# Crystals that contain nitrogen: formation energy and volume per atom

The following table gives the calculated formation energy and volume per atom for each of 10 crystals that contain nitrogen. All values were obtained with r2SCAN-L in VASP.

```json
[
  {"crystal": "TiMoN2", "structure": "P312", "formation energy (eV/atom)": -1.108, "volume per atom (Å³)": 9.9},
  {"crystal": "Y3ZrN4", "structure": "Cmmm", "formation energy (eV/atom)": -1.933, "volume per atom (Å³)": 13.8},
  {"crystal": "TaAlN", "structure": "P4/nmm", "formation energy (eV/atom)": -0.649, "volume per atom (Å³)": 13.2},
  {"crystal": "HfMoN2", "structure": "P312", "formation energy (eV/atom)": -1.047, "volume per atom (Å³)": 11.0},
  {"crystal": "MgHfN2", "structure": "P3m1", "formation energy (eV/atom)": -1.568, "volume per atom (Å³)": 12.3},
  {"crystal": "HfTi2N", "structure": "Cmmm", "formation energy (eV/atom)": -1.085, "volume per atom (Å³)": 14.8},
  {"crystal": "ZrMoN2", "structure": "P312", "formation energy (eV/atom)": -1.014, "volume per atom (Å³)": 11.2},
  {"crystal": "ZrHf3N4", "structure": "Pmmm", "formation energy (eV/atom)": -1.873, "volume per atom (Å³)": 11.7},
  {"crystal": "TiTaCN", "structure": "Pmm2", "formation energy (eV/atom)": -0.791, "volume per atom (Å³)": 10.8},
  {"crystal": "HfMo2N", "structure": "Cmmm", "formation energy (eV/atom)": -0.490, "volume per atom (Å³)": 14.6}
]
```

No consistent connection between the formation energy and the volume per atom can be discerned in these data.